The density, volume per atom and density of states near the Fermi level of 10 crystals that contain indium were computed with VASP, using PBE+D3, and are shown in the following table. The mean atomic mass column needs no calculation, since it follows from the formula alone.

| crystal | density (g/cm³) | volume per atom (Å³) | mean atomic mass (u) | DOS within 0.2 eV of the Fermi level (states/eV per atom) |
|---|---|---|---|---|
| InAu (CsCl type) | 12.5 | 20.719 | 155.89 | 0.4 |
| Sr3In (Fm-3m) | 4.0 | 39.613 | 94.42 | 0.8 |
| In2Au (antifluorite) | 9.9 | 23.917 | 142.20 | 0.3 |
| InAu (P4/mmm) | 12.5 | 20.768 | 155.89 | 0.4 |
| InAu (Cmmm) | 12.4 | 20.913 | 155.89 | 0.4 |
| AgInTe2 (R3m) | 5.9 | 33.731 | 119.47 | 0.2 |
| InAu (rock salt) | 11.5 | 22.550 | 155.89 | 0.4 |
| InTe (rock salt) | 6.6 | 30.270 | 121.21 | 0.5 |
| InBP2 (P3m1) | 4.3 | 18.001 | 46.89 | 0.1 |
| InBP2 (R3m) | 4.3 | 18.165 | 46.89 | 0.1 |

Averaged over the 5 crystals that contain gold, the density is 11.8 g/cm³. The remaining crystals give a mean of 5.0 g/cm³. As a rule, the density is higher where the mean atomic mass is higher, though the rule is not strict.

One exception is Sr3In. Its mean atomic mass is higher than that of InBP2 (P3m1) (94.42 u against 46.89 u), and still its density, at 4.0 g/cm³, is lower than that of InBP2 (P3m1), at 4.3 g/cm³. Density equals mean atomic mass over volume per atom. The atoms of Sr3In are heavier than those of InBP2 (P3m1), yet each occupies more room (39.613 Å³ against 18.001 Å³), and this is why Sr3In ends up the less dense of the two.